The table lists minimum direct gap and ionisation energy for 13 films that contain aluminium. All values were calculated with PBEsol in GPAW 26.7.0. The crystal structures come from an earlier relaxation with PBE.

```
crystal          crystal structure    film  minimum direct gap (eV)  ionisation energy (eV)
AlInSbAs(11-20)                R3m   6.6 Å                     0.54                    5.01
Al6Sb2AsP3(100)                 C2  18.4 Å                     0.70                    5.22
Al4GaP5(100)                   I-4   4.4 Å                     0.73                    5.60
AlGa4P5(100)                  Imm2   5.8 Å                     0.75                    5.52
AlGaInP3(010)                 Imm2   6.0 Å                     0.77                    5.37
GaAlSb2(11-20)                 R3m   8.8 Å                     0.99                    4.76
Al2SbAs(11-20)                 R3m  10.6 Å                     1.01                    4.89
AlGaInAs3(010)                  Cm   8.3 Å                     1.21                    5.13
AlGa3AsP3(010)                  Cm   9.8 Å                     1.32                    5.29
GaAlP2(100)                  P-4m2  13.6 Å                     1.36                    5.51
AlBPN(11-20)                  P3m1   9.5 Å                     1.57                    5.03
GaAl3N4(11-20)                P3m1   4.7 Å                     1.76                    5.47
Al2O3(100)                    C2/m   5.8 Å                     4.20                    7.03
```

Al2O3(100) has the highest ionisation energy in the table, 7.03 eV. GaAlSb2(11-20) has the lowest ionisation energy, 4.76 eV. Sorting by minimum direct gap does not put the ionisation energy in any clear order. Crystals that contain antimony number 4. On average their ionisation energy is 4.97 eV. For the remaining crystals it is 5.55 eV.